## Table of lattice parameter a and formation energy for crystals of space group P4/nmm that contain silicon

For 7 crystals of space group P4/nmm that contain silicon, the table gives the lattice parameter a and formation energy as calculated with optB88-vdW in CP2K 2026.2. Mean atomic masses are taken from the formulas, not from the calculations.

```
crystal  mean atomic mass (u)   a (Å)  formation energy (eV/atom)
ZrSiTe                   82.3  3.7175                       -0.78
ZrTaSi                  100.1  3.8416                       -0.66
TiTaSi                   85.6  3.7536                       -0.45
ZrSiS                    50.5  3.5645                       -1.36
TaVSi                    86.7  3.7009                       -0.13
SrSiN2                   35.9  3.6791                       -1.07
HfTaSi                  129.2  3.8203                       -0.60
```

Where the mean atomic mass is higher, the lattice parameter a is mostly larger as well. ZrSiS runs against this tendency: its mean atomic mass is higher than that of SrSiN2 (50.5 u vs. 35.9 u), but its lattice parameter a is smaller (3.5645 Å vs. 3.6791 Å). The 4 crystals that contain tantalum have a mean lattice parameter a of 3.7791 Å, the others one of 3.6537 Å.